### Band gap, minimum optical phonon frequency and lattice parameter a in crystals of space group Fm-3m that contain oxygen

Listed are 13 crystals of space group Fm-3m that contain oxygen with their band gap, minimum optical phonon frequency and lattice parameter a, as calculated with PBEsol in the unnamed code.

| crystal | band gap (eV) | min. optical phonon at Γ (cm⁻¹) | a (Å) |
|---|---|---|---|
| Ba2AlOsO6 | 0.00 | 136.04 | 7.866 |
| Sr2ZrHfO6 | 3.50 | −179.15 | 8.236 |
| Sr2ZrSnO6 | 4.17 | −168.71 | 8.184 |
| Ba2TiMoO6 | 0.00 | 125.59 | 7.980 |
| Mg2TaAlO6 | 1.65 | −310.05 | 7.571 |
| Ba2ScRuO6 | 0.00 | 116.42 | 8.081 |
| Ba2TaInO6 | 4.32 | −35.37 | 8.270 |
| Sc6Ga2O | 0.00 | 81.74 | 8.657 |
| LuNbPb2O6 | 2.31 | −186.05 | 8.258 |
| Sc6Al2O | 0.00 | 106.06 | 8.747 |
| YNbPb2O6 | 2.22 | −195.54 | 8.330 |
| Sc6In2O | 0.00 | 104.62 | 8.879 |
| Sr2TiGeO6 | 2.83 | 35.70 | 7.688 |

The minimum optical phonon frequency broadly runs against the band gap: crystals whose band gap is larger mostly have a lower minimum optical phonon frequency. Although the band gap of Ba2TaInO6 is larger than that of Mg2TaAlO6 (4.32 eV against 1.65 eV), its minimum optical phonon frequency is higher (−35.37 cm⁻¹ against −310.05 cm⁻¹). Averaged over the 3 crystals that contain strontium, the band gap is 3.50 eV, compared with 1.05 eV for the rest.

With PBEsol, calculated band gaps usually come out smaller than measured ones. Any negative entry in the phonon frequency table stands for an imaginary frequency and marks the structure as not stable in this form.